## Calculated density and volume per atom of crystals of space group Amm2

Here we look at 11 crystals of space group Amm2. Their density and volume per atom were calculated in VASP 6.6.1 with HSE06, and the table below shows the results. The column with the mean atomic mass is derived from the formula and does not come from the calculations.

\begin{tabular}{lrrr}
\hline
crystal & mean atomic mass (u) & density (g/cm³) & volume per atom (Å³) \\
\hline
Zn4AlGaAg2Se8 & 75.36 & 5.22 & 24.0 \\
ZnIn2SnP4 & 67.20 & 4.61 & 24.2 \\
B8SbAsP6 & 29.31 & 3.91 & 12.5 \\
Mg2ScCuS4 & 35.67 & 2.68 & 22.1 \\
Li8SiSnO8 & 18.35 & 3.14 & 9.7 \\
ZnCd3TeSe2S & 90.03 & 5.33 & 28.0 \\
AlIn3O4 & 54.43 & 5.40 & 16.7 \\
ScB3N4 & 16.68 & 3.42 & 8.1 \\
AlGa2InAs4 & 72.62 & 5.00 & 24.1 \\
Al3GaP4 & 34.32 & 2.79 & 20.4 \\
BaSrNi2O4 & 50.79 & 5.65 & 14.9 \\
\hline
\end{tabular}

As a rule, though not without exceptions, the crystals whose volume per atom is larger are also those whose mean atomic mass is higher. Not every pair follows the trend. Compare ZnIn2SnP4 and Zn4AlGaAg2Se8: the volume per atom is 24.2 Å³ for ZnIn2SnP4 and 24.0 Å³ for Zn4AlGaAg2Se8, while the mean atomic mass is 67.20 u and 75.36 u, so here the mean atomic mass is lower for the crystal whose volume per atom is larger.